# Computed formation energy, mean nearest-neighbour distance and density for a set of crystals that contain germanium

The table below gives the formation energy, mean nearest-neighbour distance and density of 13 crystals that contain germanium, as calculated with LDA in SIESTA 5.4.2.

```
crystal,formation energy (eV/atom),mean nearest-neighbour distance (Å),density (g/cm³)
TiPt7Si5Ge3 (Pm),-0.60,2.452,12.0
TaGe2Sb (R3m),0.22,2.630,9.2
GePbCO (P3m1),-0.09,2.053,8.1
Ge2Pb3C (P3m1),0.84,2.508,8.0
CdGeN2 (P3m1),-0.09,1.921,6.7
Ti3Co3Si2Ge (P-6),-0.84,2.379,6.6
HfSi3Ge2N8 (Cm),-1.13,1.863,6.4
ZnGeN2 (R3m),-0.44,1.869,6.1
Ga2Ge3Se6 (R3m),-0.36,2.586,5.8
CdGeN2 (R-3m),0.45,1.867,5.7
Ge5Sn2C (P3m1),0.49,2.379,5.6
GeH4 (Cmcm),0.14,1.086,3.4
Si3Ge3P8 (Pm),0.16,2.272,3.2
```

No clear relation between the formation energy and the density can be discerned in this table. Of the crystals in the table, Ge2Pb3C has the highest formation energy, at 0.84 eV/atom, and HfSi3Ge2N8 the lowest, at −1.13 eV/atom.